### Crystals of space group P4/mbm that contain carbon: lattice parameter c and maximum atomic spin moment

For 10 crystals of space group P4/mbm that contain carbon we list here the lattice parameter c and maximum atomic spin moment, which were obtained from calculations with PBE, carried out in VASP 6.6.1. The mean atomic mass is listed alongside the calculated values, although it follows simply from the composition given by the formula.

| crystal | c (Å) | max. spin moment of an atom (μB) | mean atomic mass (u) |
|---|---|---|---|
| GdB2C2 | 3.67 | 6.7 | 41 |
| Sc2VIr5C2 | 3.22 | 0.0 | 113 |
| Nb2NiC2 | 3.21 | 0.0 | 54 |
| MnW2C2 | 2.93 | 1.7 | 89 |
| Ta3MnRu4C2 | 2.89 | 0.0 | 103 |
| Sc3Fe5C2 | 2.88 | 0.6 | 44 |
| Ti3Fe4RuC2 | 2.83 | 0.0 | 49 |
| Mg2Co5GeC2 | 2.81 | 0.0 | 44 |
| Mg2Mn5GeC2 | 2.80 | 1.7 | 42 |
| Ta3Co5C2 | 2.79 | 0.7 | 86 |

The largest lattice parameter c in the table belongs to GdB2C2 and the smallest to Ta3Co5C2, the two values being 3.67 Å and 2.79 Å. In this table the lattice parameter c does not follow the mean atomic mass in any evident manner.